Using CP2K with LDA, the density and mean nearest-neighbour distance were calculated for 17 crystals that contain silicon, and the results are gathered in the table. The mean atomic mass in the table requires no calculation, since it follows from the formula.

\begin{tabular}{lrrrr}
\hline
crystal & structure & density (g/cm³) & mean atomic mass (u) & mean nearest-neighbour distance (Å) \\
\hline
Si3Sb4O12 & I-43d & 4.9 & 40.2 & 1.717 \\
Cu3Si & I4/mmm & 8.0 & 54.7 & 2.517 \\
Si3H & P-3m1 & 2.1 & 21.3 & 1.912 \\
SiGe8C7 & P3m1 & 5.6 & 43.3 & 1.875 \\
TiV4Si3 & I4/mcm & 5.5 & 42.0 & 2.421 \\
CdSiAs2 & Aem2 & 5.1 & 72.6 & 2.390 \\
Zn2Si2Te3S3 & C2/m & 5.3 & 66.6 & 2.409 \\
NaGaSi & P4/nmm & 3.3 & 40.3 & 2.723 \\
Si8GeC & Imm2 & 2.9 & 30.9 & 2.228 \\
SiSn7 & P-43m & 5.7 & 107.4 & 2.669 \\
Si3Ge4Sn3 & Cm & 5.1 & 73.1 & 2.442 \\
ZrCo6Si3Ge3 & P-6m2 & 8.0 & 57.5 & 2.350 \\
Si5Ge2Sn & P3m1 & 3.9 & 50.5 & 2.380 \\
Si6O & P-31m & 3.3 & 26.4 & 2.233 \\
Si5GeC2 & I-42m & 3.4 & 29.6 & 2.040 \\
SiO2 & P6\_422 & 2.5 & 20.0 & 1.603 \\
SiGe7 & Cm & 5.2 & 67.1 & 2.395 \\
\hline
\end{tabular}

- Of all entries, NaGaSi shows the largest mean nearest-neighbour distance, 2.723 Å, and SiO2 the smallest, 1.603 Å.
- Looking down the table, the crystals with a larger mean nearest-neighbour distance mostly show a higher mean atomic mass as well.
- Not every crystal follows this pattern. Compare NaGaSi and CdSiAs2, whose mean nearest-neighbour distance values are 2.723 Å and 2.390 Å, respectively. Although the mean nearest-neighbour distance of NaGaSi is larger, its mean atomic mass (40.3 u) is lower than that of CdSiAs2 (72.6 u).

With LDA, volumes are usually a little too small, and the densities a little too high as a result.